Band gaps of crystals that contain tin

For 10 crystals that contain tin, the table reports the band gaps. These are calculated values: Quantum ESPRESSO 7.5 was used with PBEsol throughout. The geometries were not relaxed with the method used for the values here, but with PBE. The mean atomic mass needs no calculation. It is given by the formula of each crystal.

| crystal | structure | mean atomic mass (u) | band gap (eV) |
|---|---|---|---|
| SiGeSn2O8 | Pm | 39 | 1.137 |
| CuAg2Sn | Pmm2 | 99 | 0.000 |
| CuAuSn8 | C222 | 121 | 0.000 |
| SnPb3Se4 | P4/mmm | 132 | 0.000 |
| SnSiO4 | P2_1 | 35 | 2.527 |
| WSnO5 | I4mm | 55 | 1.938 |
| Sn5Te2SeS2 | I4mm | 99 | 0.258 |
| Ti2SnPbO6 | R32 | 52 | 1.108 |
| HfSiSnC | Pmm2 | 84 | 0.000 |
| Cu3Ag3Sn2 | R3m | 94 | 0.000 |

As a general tendency, the mean atomic mass is lower where the band gap is larger. Not every pair follows the trend. Sn5Te2SeS2, whose band gap is larger than that of HfSiSnC (0.258 eV versus 0.000 eV), has a mean atomic mass of 99 u, which is higher than the 84 u found for HfSiSnC. For the 4 crystals in the table that contain oxygen, the band gap averages 1.677 eV, while the remaining crystals average 0.043 eV.